Here we look at 8 crystals that contain tin. The table shows their band gaps. We calculated these values with LDA, using the unnamed code. The column with the mean atomic mass needs no calculation. You can get it from the formula alone.

```
crystal	mean atomic mass (u)	band gap (eV)
ZnSnO3 (R3c)	46.42	1.45
SnC2 (I4/mmm)	47.58	0.27
SnS2 (Fd-3m)	60.94	0.91
Ti3Sn (P6_3/mmc)	65.58	0.00
SnS (P-1)	75.38	1.11
Cu3Sn (Fm-3m)	77.34	0.00
Nb3Sn (Pm-3n)	99.36	0.00
PtSn2 (fluorite)	144.17	0.00
```

A pattern appears when we sort by band gap. As the band gap becomes larger, the mean atomic mass mostly becomes lower. Some crystals may break the pattern. Take SnS and SnC2 as a counterexample. Their band gap values are 1.11 eV and 0.27 eV. Their mean atomic mass values are 75.38 u and 47.58 u. So SnS has the larger band gap, but its mean atomic mass is higher.